Crystals of space group Cmcm that contain oxygen: minimum optical phonon frequency, density and Debye temperature

For 11 crystals of space group Cmcm that contain oxygen, the table gives the minimum optical phonon frequency, density and Debye temperature. The calculations used PBEsol as implemented in the unnamed plane-wave code.

```json
[
  {"crystal": "Ba2SrO3", "min. optical phonon at Γ (cm⁻¹)": 87.02, "density (g/cm³)": 6.06, "elastic Debye temperature (K)": 296},
  {"crystal": "CaRuO3", "min. optical phonon at Γ (cm⁻¹)": 90.41, "density (g/cm³)": 5.76, "elastic Debye temperature (K)": 580},
  {"crystal": "SrBiIO2", "min. optical phonon at Γ (cm⁻¹)": 54.81, "density (g/cm³)": 6.73, "elastic Debye temperature (K)": 217},
  {"crystal": "MgVO3", "min. optical phonon at Γ (cm⁻¹)": 89.52, "density (g/cm³)": 2.95, "elastic Debye temperature (K)": 478},
  {"crystal": "BaMgSO", "min. optical phonon at Γ (cm⁻¹)": 56.48, "density (g/cm³)": 4.39, "elastic Debye temperature (K)": 346},
  {"crystal": "Ti2AlO5", "min. optical phonon at Γ (cm⁻¹)": 139.29, "density (g/cm³)": 3.93, "elastic Debye temperature (K)": 685},
  {"crystal": "CaSeO4", "min. optical phonon at Γ (cm⁻¹)": 46.38, "density (g/cm³)": 3.65, "elastic Debye temperature (K)": 377},
  {"crystal": "CaTeO4", "min. optical phonon at Γ (cm⁻¹)": 34.96, "density (g/cm³)": 4.23, "elastic Debye temperature (K)": 298},
  {"crystal": "NiMoO4", "min. optical phonon at Γ (cm⁻¹)": 112.40, "density (g/cm³)": 4.94, "elastic Debye temperature (K)": 431},
  {"crystal": "BaInIO2", "min. optical phonon at Γ (cm⁻¹)": 50.19, "density (g/cm³)": 5.42, "elastic Debye temperature (K)": 199},
  {"crystal": "Li2CrO4", "min. optical phonon at Γ (cm⁻¹)": 91.80, "density (g/cm³)": 2.90, "elastic Debye temperature (K)": 459}
]
```

The highest Debye temperature in the table is that of Ti2AlO5, 685 K. The lowest is that of BaInIO2, 199 K. There is a tendency for the minimum optical phonon frequency to increase with the Debye temperature. Compare CaSeO4 and Ba2SrO3. The Debye temperature is 377 K for CaSeO4 and 296 K for Ba2SrO3. The minimum optical phonon frequency of CaSeO4, 46.38 cm⁻¹, is nevertheless lower than that of Ba2SrO3, 87.02 cm⁻¹. CaRuO3 and NiMoO4 likewise depart from the trend. Of the two, CaRuO3 has the higher Debye temperature (580 K and 431 K). The minimum optical phonon frequency of CaRuO3 (90.41 cm⁻¹) is nonetheless lower than that of NiMoO4 (112.40 cm⁻¹). The 3 crystals that contain barium have a mean Debye temperature of 280 K. The others have a mean of 441 K.

Some of these crystals exist only on paper. The calculations do not show whether all of them can be made.